Calculated effective electron mass and mean nearest-neighbour distance of crystals of three elements

The effective electron mass and mean nearest-neighbour distance of 13 crystals of three elements were computed with LDA in CP2K. The table collects the results.

```
crystal,structure,electron mass (mₑ),mean nearest-neighbour distance (Å)
B6PN5,P-6m2,0.1,1.52
V2Zn2O7,C2/m,1.3,1.76
Ga2InN3,P6_3/mcm,0.1,1.87
AlGaO3,R32,0.3,1.88
AlInO3,R3c,0.3,1.92
B5As2P3,R3m,0.3,1.96
YGaO3,R-3c,0.6,2.00
Mg4OF6,P4_2/nmc,0.5,2.00
ScInO3,P6_3/mmc,0.3,2.06
GaB3As4,P-43m,0.3,2.13
Y5InN6,C2/m,0.3,2.36
ScAlP2,P3m1,0.8,2.39
Mg4TeSe3,P3m1,0.2,2.59
```

We find no clear link between the effective electron mass and the mean nearest-neighbour distance here. At 2.59 Å, the mean nearest-neighbour distance of Mg4TeSe3 is the largest in the set. The mean nearest-neighbour distance of B6PN5 is the smallest, at 1.52 Å.